Density and mean nearest-neighbour distance for a set of crystals that contain zinc

Calculations with SevenNet-0 in SevenNet were carried out for 12 crystals that contain zinc, and the resulting density and mean nearest-neighbour distance are tabulated below. The mean atomic mass is included for reference. It is fixed by the formula and does not come from the calculations.

```
crystal     structure  density (g/cm³)  mean nearest-neighbour distance (Å)  mean atomic mass (u)
Ca2ZnN2        I4/mmm             3.52                                 2.06                    35
Mg3MnZn2O6       P3m1             3.89                                 2.01                    30
ZnSiAs2         I-42d             4.50                                 2.42                    61
ZnS         rock salt             4.85                                 2.56                    49
Zn2GeSnAs4       Ama2             5.16                                 2.49                    78
Zn2TeSe         P-4m2             5.27                                 2.55                    84
ZnCdHgS3         P3m1             5.38                                 2.46                    79
MgZn3Cd4O8         Pm             5.70                                 2.06                    50
HgZnTe2         I-42d             6.57                                 2.73                   130
ZnCdW2O8           P2             7.50                                 1.93                    56
ZnCu7            P2/m             8.77                                 2.55                    64
ZnGaAu          P-62m            10.43                                 2.70                   111
```

At one end of the range lies HgZnTe2, whose mean nearest-neighbour distance of 2.73 Å is the largest in the table. At the other end lies ZnCdW2O8, with 1.93 Å. The mean atomic mass and the mean nearest-neighbour distance are seen to rise together in most cases, so that crystals with a higher mean atomic mass tend to show a larger mean nearest-neighbour distance. If ZnCdHgS3 is compared with ZnS, the tendency is seen to be reversed. The mean atomic mass of ZnCdHgS3 (79 u) is higher than that of ZnS (49 u), whereas its mean nearest-neighbour distance (2.46 Å) is smaller than that of ZnS (2.56 Å).